Computed electron affinity, ionisation energy and minimum direct gap of selected single layers

The table lists the electron affinity, ionisation energy and minimum direct gap of 9 single layers, calculated with optB88-vdW in CP2K 2026.2. The calculations used crystal structures that had been relaxed beforehand with PBE+D3(BJ).

| crystal | electron affinity (eV) | ionisation energy (eV) | minimum direct gap (eV) |
|---|---|---|---|
| HfBrN | 4.143 | 6.46 | 2.3 |
| GaInTeSe | 4.386 | 5.63 | 1.2 |
| PtSe2 | 4.460 | 5.82 | 1.6 |
| ZrHf3N4Cl4 | 4.768 | 7.02 | 2.5 |
| ZrHfN2Cl2 | 4.852 | 6.97 | 2.3 |
| CdMoTeO6 | 5.037 | 8.31 | 3.3 |
| ZrSe3 | 5.107 | 5.42 | 0.6 |
| Re3Se4Cl | 5.220 | 6.43 | 1.3 |
| BiSbS3 | 5.448 | 6.36 | 1.4 |

As a tendency, the ionisation energy increases with the minimum direct gap, so crystals with a larger minimum direct gap mostly show a higher ionisation energy. The tendency does not hold for PtSe2 and Re3Se4Cl. Although the minimum direct gap of PtSe2 is larger (1.6 eV against 1.3 eV), its ionisation energy is lower (5.82 eV against 6.43 eV). Grouping the crystals shows that the 4 which contain selenium reach a mean ionisation energy of 5.83 eV, against 7.02 eV for the others.